## Point defects in crystals that contain carbon compared by change in volume per atom and distance to the site's neighbours

Below are the change in volume per atom and distance to the site's neighbours of 19 point defects in crystals that contain carbon. All values come from PBEsol calculations run in VASP.

| crystal | crystal structure | defect | change in volume (%) | mean distance to neighbours (Å) |
|---|---|---|---|---|
| Pb2CBr2O3 | P4/mbm | Te-doped, cell of 32 atoms | 0.886 | 3.5419 |
| NaC | I4_1/acd | 12.5% Sr | 3.151 | 2.7037 |
| HfSiC2 | P6_3mc | 6.25% As, +0.8% biaxial strain in the (0001) plane | 2.581 | 2.4461 |
| SiC | R3m | 14.3% S | 7.940 | 2.3463 |
| Ta2NbC3 | P-3m1 | Pb-doped, cell of 24 atoms | 3.394 | 2.3420 |
| Nb3V2CN4 | Amm2 | 25% B | 4.147 | 2.3368 |
| Hf2CN | R-3m | 25% Zr, −0.5% biaxial strain in the (0001) plane | 0.653 | 2.3195 |
| TaNbC2 | Pmm2 | O-doped, cell of 32 atoms | −0.346 | 2.2923 |
| Hf5NbC2N4 | P-3m1 | 6.67% Zr | 0.203 | 2.2889 |
| ZrTi2C | P6_3/mmc | 12.5% P | 2.405 | 2.2868 |
| ZrNb5CN5 | P3m1 | 5% O | 0.050 | 2.2680 |
| In2CS | R3m | 12.5% Hg | 0.430 | 2.2466 |
| TiTaNbC3 | P-3m1 | 16.7% Sc | 0.275 | 2.2365 |
| Ti2PbC | P6_3/mmc | Mg-doped, cell of 32 atoms | 0.838 | 2.2326 |
| Si4GeC5 | I-4 | In-doped, cell of 40 atoms | 1.619 | 2.1489 |
| VCrSiC | R3m | 25% Ta | 3.639 | 2.1225 |
| MoSiC2 | P-4m2 | 6.25% B | 0.804 | 2.0608 |
| Cr2AlC | P6_3/mmc | 6.25% V | 0.512 | 1.9719 |
| SnC3O8 | C2 | Ga-doped, cell of 24 atoms | 7.507 | 1.8883 |

For the distance to the site's neighbours, the range runs from 1.8883 Å for Ga-doped SnC3O8 up to 3.5419 Å for Te-doped Pb2CBr2O3. For this set of crystals, knowing the distance to the site's neighbours tells us little about the change in volume per atom. SiC with 14.3% S and Nb3V2CN4 with 25% B have nearly the same distance to the site's neighbours (2.3463 Å and 2.3368 Å), but clearly different changes in volume per atom: 7.940 % for SiC with 14.3% S and 4.147 % for Nb3V2CN4 with 25% B.